# The volume per atom, density and Fermi velocity of crystals of space group P3m1

This table gives the volume per atom, density and Fermi velocity of 11 crystals of space group P3m1. The figures were calculated, using PBEsol within Quantum ESPRESSO.

| crystal | volume per atom (Å³) | density (g/cm³) | mean Fermi velocity (×10⁵ m/s) |
|---|---|---|---|
| TaWCN | 10.5 | 15.4 | 4.4 |
| GaAuSO | 16.3 | 8.0 | 2.5 |
| FeCoNi | 10.7 | 9.0 | 2.5 |
| AlCuPt | 13.8 | 11.5 | 6.8 |
| HfTiCN | 11.2 | 9.4 | 3.2 |
| MnFe2Co | 9.9 | 9.5 | 2.8 |
| HfCrCN | 10.0 | 10.7 | 3.1 |
| CoNiPd | 12.0 | 10.3 | 3.1 |
| NbMoSiC | 12.9 | 7.4 | 2.8 |
| TiTaC | 13.1 | 10.2 | 2.7 |
| NbVN2 | 11.6 | 6.1 | 2.7 |

There is a tendency, rather than a strict rule, for a higher density to accompany a higher Fermi velocity. One case running against this is GaAuSO, whose density (8.0 g/cm³) exceeds that of NbVN2 (6.1 g/cm³) while its Fermi velocity (2.5 ×10⁵ m/s) is lower than that of NbVN2 (2.7 ×10⁵ m/s). The tendency fails too for FeCoNi relative to NbMoSiC. The density of FeCoNi is higher (9.0 g/cm³ and 7.4 g/cm³ respectively), but its Fermi velocity is lower (2.5 ×10⁵ m/s and 2.8 ×10⁵ m/s respectively).

These results do not tell us which of the crystals can be made. Some of them exist only on paper.